## Results for crystals that contain potassium: Young's modulus, bulk modulus and volume per atom

The following 10 crystals that contain potassium were calculated with MACE-MPA-0. The program was MACE. The table shows their Young's modulus, bulk modulus and volume per atom.

| crystal | structure | Young's modulus (GPa) | bulk modulus (GPa) | volume per atom (Å³) |
|---|---|---|---|---|
| KRu2BiO6 | P4/mmm | 152.80 | 160.4 | 12.6 |
| KLaSn2O6 | P4/mmm | 207.54 | 147.5 | 13.8 |
| K2TaBiO6 | Fm-3m | 208.80 | 120.8 | 14.3 |
| K2Si2O5 | I4_1/a | 69.65 | 66.8 | 16.8 |
| KNaSb2O6 | R3 | 75.39 | 50.6 | 15.0 |
| KC | I4_1/acd | 35.18 | 32.7 | 26.2 |
| KNa2AuO | P4/mmm | 45.72 | 31.8 | 23.4 |
| KLi2PS4 | I-42m | 39.33 | 29.1 | 21.9 |
| KPbCl3 | cubic perovskite | 21.81 | 20.6 | 37.1 |
| Cs2K3CuTeO2 | P-4m2 | 22.74 | 20.2 | 33.9 |

At the top of the range lies KPbCl3, with a volume per atom of 37.1 Å³. At the bottom lies KRu2BiO6, with 12.6 Å³. On the whole, the Young's modulus is lower where the volume per atom is larger. This is a tendency, not a law. K2TaBiO6 is an exception. Its volume per atom is larger than that of KRu2BiO6 (14.3 Å³ against 12.6 Å³). Yet its Young's modulus, 208.80 GPa, is higher than that of KRu2BiO6, 152.80 GPa.

A caution is in order. Calculations like these do not establish that each crystal can be made, and some exist only on paper.